### Results for point defects in crystals that contain zinc: distance to the site's neighbours and change in volume per atom

We report the calculated distance to the site's neighbours and change in volume per atom of 11 point defects in crystals that contain zinc. All values come from r2SCAN runs in VASP.

| crystal | crystal structure | defect | mean distance to neighbours (Å) | change in volume (%) |
|---|---|---|---|---|
| ZnO | zinc blende | Pt-doped, cell of 32 atoms | 2.17 | 1.75 |
| Zn3CdHgS5 | R3m | 11.1% Ga | 2.36 | 1.73 |
| Cu2ZnSnS4 | I-42m | 25% Mn | 2.40 | 4.23 |
| ZnSnAs2 | I-42d | 12.5% S | 2.55 | 0.40 |
| ZnCd4Se2S3 | R3m | As-doped, cell of 30 atoms | 2.59 | 0.68 |
| ZnS | P6_3mc | 6.25% In | 2.59 | 2.87 |
| ZnCd3Se4 | P-43m | In-doped, cell of 32 atoms | 2.67 | 2.61 |
| ZnHgS2 | R3m | Sb-doped, cell of 28 atoms | 2.67 | 3.19 |
| HfZn2 | cubic Laves | In-doped, cell of 24 atoms | 2.68 | 2.22 |
| ZnCd3Te4 | P-43m | Au-doped, cell of 32 atoms | 2.73 | 0.23 |
| La2Zn2SbAsO2 | P4mm | 25% Ga | 2.83 | 1.44 |

The largest distance to the site's neighbours belongs to La2Zn2SbAsO2 with 25% Ga (2.83 Å), the smallest to Pt-doped ZnO (2.17 Å). The data give no clear link between the distance to the site's neighbours and the change in volume per atom.